## Density, maximum zone-centre phonon frequency without LO shift and band gap of crystals that contain oxygen

Below, the table shows the density, maximum zone-centre phonon frequency without LO shift and band gap of 8 crystals that contain oxygen, as we calculate them with r2SCAN+D3(BJ) in the unnamed plane-wave code. Unlike the other columns, the mean atomic mass is not a calculated result but follows from the formula.

```
crystal    structure  density (g/cm³)  max. phonon at Γ, no LO shift (cm⁻¹)  band gap (eV)  mean atomic mass (u)
MgZnH4O4        C2/m              3.3                                3825.2            3.8                  15.8
SiO2          rutile              4.3                                 967.0            6.6                  20.0
MgAl2O4       spinel              3.6                                 777.8            6.3                  20.3
TeO2            Aea2              6.2                                 642.2            0.0                  53.2
Sc2ZnSiO6       I4/m              4.8                                 920.2            2.5                  27.9
HgH3CSO3        C2/c              4.4                                3178.1            3.5                  32.9
LiNbO3           R-3              4.5                                 793.0            4.4                  29.6
La2MgGeO6        R-3              6.7                                 737.6            4.9                  47.1
```

Of all the crystals here, MgZnH4O4 shows the highest maximum zone-centre phonon frequency without LO shift, at 3825.2 cm⁻¹, while TeO2 shows the lowest maximum zone-centre phonon frequency without LO shift, at 642.2 cm⁻¹. As a rule, the table shows a lower density for crystals whose maximum zone-centre phonon frequency without LO shift is higher. Compared with MgAl2O4, Sc2ZnSiO6 goes against the trend. It has a higher maximum zone-centre phonon frequency without LO shift, 920.2 cm⁻¹ instead of 777.8 cm⁻¹, and still its density of 4.8 g/cm³ is higher than the 3.6 g/cm³ of MgAl2O4.